# Table of change in volume per atom, distance to the site's neighbours and density of states near the Fermi level for point defects in crystals that contain carbon

We now look at 12 point defects in crystals that contain carbon. Their change in volume per atom, distance to the site's neighbours and density of states near the Fermi level, as given below, come from r2SCAN calculations carried out in the unnamed plane-wave code.

| crystal | crystal structure | defect | change in volume (%) | mean distance to neighbours (Å) | DOS within 0.4 eV of the Fermi level (states/eV per atom) |
|---|---|---|---|---|---|
| Si3C | Imm2 | 8.33% B | -5.782 | 1.70 | 0.09 |
| Si4Ge2C | Cm | Co-doped, cell of 28 atoms | -2.382 | 1.88 | 0.13 |
| Si3Ge2SnC2 | P3m1 | Ga-doped, cell of 32 atoms | -2.284 | 2.08 | 0.09 |
| Ti2GaC | P6_3/mmc | N-doped, cell of 32 atoms | -0.699 | 2.09 | 0.35 |
| SiGe6C | P3m1 | B-doped, cell of 32 atoms | -3.555 | 2.10 | 0.09 |
| Re2C | P6_3/mmc | N-doped, cell of 24 atoms | -0.112 | 2.17 | 0.24 |
| HfTa2C3 | Immm | N-doped, cell of 30 atoms | -0.234 | 2.29 | 0.26 |
| Zr3C2 | R-3c | 6.25% N | -0.430 | 2.32 | 0.57 |
| Hf2Ta3Nb3C8 | Cm | 6.25% O | -0.010 | 2.35 | 0.27 |
| Hf8CN4 | R-3m | S-doped, cell of 26 atoms | 2.906 | 2.41 | 0.43 |
| Nb2AlC | P6_3/mmc | 25% Cd | 2.510 | 3.10 | 0.40 |
| Ca3TiBi2C | P-6m2 | Ge-doped, cell of 28 atoms | -1.400 | 3.44 | 0.57 |

N-doped HfTa2C3 and Zr3C2 with 6.25% N have nearly the same distance to the site's neighbours (2.29 Å and 2.32 Å), yet their values of density of states near the Fermi level differ clearly: 0.26 states/eV per atom against 0.57 states/eV per atom. Crystals with a larger distance to the site's neighbours mostly have a higher density of states near the Fermi level as well, although this is a tendency rather than a strict rule. An exception appears with Nb2AlC with 25% Cd and Zr3C2 with 6.25% N. The density of states near the Fermi level of Nb2AlC with 25% Cd is lower (0.40 states/eV per atom, against 0.57 states/eV per atom for Zr3C2 with 6.25% N), even though Nb2AlC with 25% Cd has the larger distance to the site's neighbours (3.10 Å, against 2.32 Å).